**Calculated values for crystals of space group Fd-3m that contain fluorine: band gap on the k-point mesh, lattice parameter a, formation energy and net spin moment per atom**

Collected below are the band gap on the k-point mesh, lattice parameter a, formation energy and net spin moment per atom of 6 crystals of space group Fd-3m that contain fluorine, obtained from PBE+U calculations carried out with VASP. Gaps under 0.1 eV are given as zero.

```
crystal	gap on the k-point mesh (eV)	a (Å)	formation energy (eV/atom)	net moment per atom (μB)
CsMn2F6	0.00	10.77	-2.97	1.0
Mg2Ni2OF6	3.55	9.95	-2.73	0.0
Ta2Co2O6F	0.00	10.09	-2.43	0.5
Mn2Ni2OF6	2.58	10.15	-2.40	0.0
Ni2Pb2OF6	2.22	10.89	-2.24	0.0
Zn2Ni2OF6	2.57	10.00	-2.19	0.0
```

A larger net spin moment per atom generally goes along with a smaller band gap on the k-point mesh in this table.